## Screening crystals that contain aluminium by effective hole masses

The table below lists the effective hole masses of 11 crystals that contain aluminium, calculated with LDA in PySCF. All calculations start from structures previously relaxed with PBEsol. The mean atomic mass is not a calculated result. It follows directly from the chemical formula.

<table>
<tr><th>crystal</th><th>hole mass (mₑ)</th><th>mean atomic mass (u)</th></tr>
<tr><td>Al2InAsP2 (I-4m2)</td><td>0.23</td><td>50.94</td></tr>
<tr><td>Al4Sb3As (P-4m2)</td><td>0.18</td><td>68.52</td></tr>
<tr><td>Al4AsP3 (P-4m2)</td><td>0.33</td><td>34.47</td></tr>
<tr><td>Al2AsP (P-4m2)</td><td>0.28</td><td>39.96</td></tr>
<tr><td>AlP (zinc blende)</td><td>0.33</td><td>28.98</td></tr>
<tr><td>Al5Sb4As (I-4)</td><td>0.19</td><td>69.69</td></tr>
<tr><td>Al3AsP2 (P3m1)</td><td>0.30</td><td>36.30</td></tr>
<tr><td>Ca2AlSbO6 (Fm-3m)</td><td>0.93</td><td>32.49</td></tr>
<tr><td>Al2InSb3 (P3m1)</td><td>0.13</td><td>89.01</td></tr>
<tr><td>YAlN2 (P-4m2)</td><td>1.16</td><td>35.98</td></tr>
<tr><td>AlBP2 (P3m1)</td><td>0.41</td><td>24.93</td></tr>
</table>

The effective hole mass ranges from 0.13 mₑ for Al2InSb3 to 1.16 mₑ for YAlN2. Sorting the table by mean atomic mass shows the effective hole mass mostly decreasing as the mean atomic mass increases. The trend has exceptions. YAlN2 has a higher mean atomic mass than AlP (35.98 u against 28.98 u), yet its effective hole mass, 1.16 mₑ, is larger than that of AlP, 0.33 mₑ.